For 9 crystals that contain fluorine I computed the band gap and density with PBEsol in Quantum ESPRESSO 7.5. The table gives the results.

```
crystal,structure,band gap (eV),density (g/cm³)
Rb2IF,P4/mmm,3.878,3.33
BeF2,rutile,9.028,3.47
Mg2SnF6,P-62m,3.866,3.81
RbSbF6,R-3,5.012,3.98
K2HfF6,C2/c,6.595,4.84
InBSeF4,F-43m,0.000,4.98
TaSF2,P4/mmm,0.000,5.45
NaAg3F4,Pm-3m,0.000,6.11
LaYCF,R-3m,0.000,6.21
```

- At the top of the range in density is LaYCF with 6.21 g/cm³, at the bottom Rb2IF with 3.33 g/cm³.
- Most crystals with a larger band gap have a lower density.
- One exception is K2HfF6: its band gap is larger than that of Rb2IF (6.595 eV against 3.878 eV), yet its density is higher (4.84 g/cm³ against 3.33 g/cm³).